**Ionisation energy, electron affinity and band gap for a set of sheets that contain platinum**

Using GPAW with HSE06@PBE, the ionisation energy, electron affinity and band gap were calculated for 7 sheets that contain platinum, and the table below gives the values. Before these calculations, all structures were relaxed with rev-vdW-DF2.

```
crystal,form,ionisation energy (eV),electron affinity (eV),band gap (eV)
ZnPtO2,2 layers,6.7,4.557,2.2
PtSn3Se8,single layer,6.2,4.776,1.4
PtSnSe3S,2 layers,6.0,4.831,1.1
PtSnSe2S2,2 layers,6.0,4.641,1.3
PtSnSe4,2 layers,5.9,4.547,1.4
PtS2,3 layers,5.9,4.778,1.2
PtSnP2Se6,single layer,5.9,4.290,1.6
```

- Among these crystals, the largest band gap belongs to ZnPtO2 (2.2 eV) and the smallest band gap to PtSnSe3S (1.1 eV).
- Where the band gap is larger, the electron affinity is mostly smaller.
- An exception to the tendency is found in ZnPtO2 and PtSnSe4, where the band gap is larger for ZnPtO2 (2.2 eV versus 1.4 eV) while the electron affinity of ZnPtO2 is larger (4.557 eV versus 4.547 eV).
- Averaged over the 3 crystals that contain sulfur, the band gap is 1.2 eV. For the remaining crystals the mean is 1.6 eV.